### Effective electron mass and effective hole mass for a set of crystals that contain arsenic

Given: the effective electron mass and effective hole mass of 16 crystals that contain arsenic, as calculated with SCAN in VASP. A separate method, r2SCAN, was used to relax the structures first.

| crystal | structure | electron mass (mₑ) | hole mass (mₑ) |
|---|---|---|---|
| Al5B2As7 | R3m | 0.124 | 0.219 |
| Al5GaSbAs3P2 | Cm | 0.324 | 0.300 |
| K2SnAs2 | Ibam | 0.182 | 1.395 |
| AlGa5In2As8 | Cm | 0.029 | 0.071 |
| AlIn5As2P4 | P3m1 | 0.072 | 0.194 |
| Rb2SnAs2 | Ibam | 0.184 | 1.173 |
| Ca4BiAsO | Cmcm | 0.261 | 0.253 |
| Zn2Ge2AsP3 | C2 | 0.225 | 0.203 |
| Al4CdAs4S | R3m | 0.341 | 0.315 |
| Al3Ga3In2As8 | C2 | 0.070 | 0.145 |
| Ca8BiAs3O2 | Amm2 | 0.278 | 0.323 |
| Al2Ga4SbAs3P2 | Cm | 0.140 | 0.213 |
| AlGa2As2P | P3m1 | 0.081 | 0.163 |
| Al4CdAs4Se | R3m | 0.340 | 0.290 |
| GaIn4AsP4 | R3m | 0.061 | 0.139 |
| Al4CdAs4Te | R3m | 0.340 | 0.368 |

At 0.341 mₑ, the effective electron mass of Al4CdAs4S is the largest. At 0.029 mₑ, that of AlGa5In2As8 is the smallest. Where the effective electron mass is larger, the effective hole mass tends to be larger as well. An exception: Al4CdAs4Se has a larger effective electron mass than K2SnAs2 (0.340 mₑ against 0.182 mₑ), and still its effective hole mass of 0.290 mₑ is smaller than that of K2SnAs2, 1.395 mₑ. The tendency fails for Al5GaSbAs3P2 and Rb2SnAs2 too. With 0.324 mₑ against 0.184 mₑ, the effective electron mass of Al5GaSbAs3P2 is larger, yet its effective hole mass, 0.300 mₑ, is smaller than the 1.173 mₑ found for Rb2SnAs2. Those that contain cadmium, 3 in all, average 0.340 mₑ in effective electron mass. The remaining crystals average 0.156 mₑ.